**Calculated band gap, density and formation energy of crystals that contain arsenic**

For 10 crystals that contain arsenic, the band gap, density and formation energy were calculated with mBEEF in VASP. The values are collected in the following table.

| crystal | structure | band gap (eV) | density (g/cm³) | formation energy (eV/atom) |
|---|---|---|---|---|
| TiRhAs | half-Heusler | 1.066 | 7.60 | -1.0476 |
| ZrRhAs | half-Heusler | 1.497 | 8.13 | -1.1980 |
| SrCa2As2 | P-3m1 | 2.128 | 3.39 | -1.3140 |
| MgSiAsP | I2_12_12_1 | 1.862 | 3.00 | -0.4684 |
| ScPdAs | half-Heusler | 0.587 | 6.67 | -1.1699 |
| NaLi2As | Heusler | 1.786 | 2.91 | -0.7090 |
| Al2In4As5P | P3m1 | 0.784 | 4.87 | -0.4152 |
| CdSiSbAs | I2_12_12_1 | 0.620 | 5.20 | -0.0570 |
| HfRhAs | half-Heusler | 0.534 | 11.02 | -1.1291 |
| Al2GaAsP2 | Imm2 | 2.012 | 3.40 | -0.6393 |

Of all entries, SrCa2As2 shows the largest band gap and HfRhAs the smallest, with values of 2.128 eV and 0.534 eV. The table shows a tendency for the density to be lower in crystals whose band gap is larger. ZrRhAs and CdSiSbAs run against this tendency. ZrRhAs has the larger band gap of the two (1.497 eV and 0.620 eV), while its density is higher (8.13 g/cm³ and 5.20 g/cm³). Likewise, SrCa2As2 has a larger band gap than NaLi2As (2.128 eV versus 1.786 eV), while its density is higher, at 3.39 g/cm³ against 2.91 g/cm³. Along TiRhAs 1.066 eV, ZrRhAs 1.497 eV, HfRhAs 0.534 eV, where only one element changes down its group, the band gap follows no single direction.